Crystals that contain manganese: mean nearest-neighbour distance and density

Calculations with r2SCAN in VASP 6.6.1 gave the mean nearest-neighbour distance and density of 13 crystals that contain manganese, which are listed here. The mean atomic mass is not a calculated result but follows from the formula.

| crystal | structure | mean atomic mass (u) | mean nearest-neighbour distance (Å) | density (g/cm³) |
|---|---|---|---|---|
| MnCoPdPt | Pmmm | 104 | 2.6578 | 12.247 |
| Mn2Ni9Pt | Cmmm | 69 | 2.5101 | 10.032 |
| MnGaPd2 | Heusler | 84 | 2.6697 | 9.566 |
| MnFeNiPd | P4mm | 69 | 2.5498 | 8.750 |
| Ti3TaMn4 | Pmmm | 68 | 2.5678 | 8.475 |
| MnPbSbF | P4/nmm | 101 | 2.6581 | 7.602 |
| TiMn2Ga5 | I4/mmm | 63 | 2.6199 | 7.207 |
| MnSnO3 | R-3 | 44 | 2.0626 | 6.100 |
| BaMnSb2 | I4/mmm | 109 | 3.0695 | 5.835 |
| ZrMnO3 | R3c | 39 | 2.0615 | 5.313 |
| MnO2 | P4_2nm | 29 | 1.8646 | 5.229 |
| CaMnO3 | Pnma | 29 | 1.9846 | 4.586 |
| KMnH3 | cubic perovskite | 19 | 2.1342 | 2.631 |

In most cases, a higher mean atomic mass goes with a larger mean nearest-neighbour distance. Mn2Ni9Pt and TiMn2Ga5 run against this tendency: Mn2Ni9Pt has the higher mean atomic mass (69 u against 63 u), yet its mean nearest-neighbour distance is smaller (2.5101 Å against 2.6199 Å). The mean nearest-neighbour distance ranges from 1.8646 Å for MnO2 to 3.0695 Å for BaMnSb2. The results do not indicate which of these crystals can actually be made. Some of them have so far only been proposed on paper.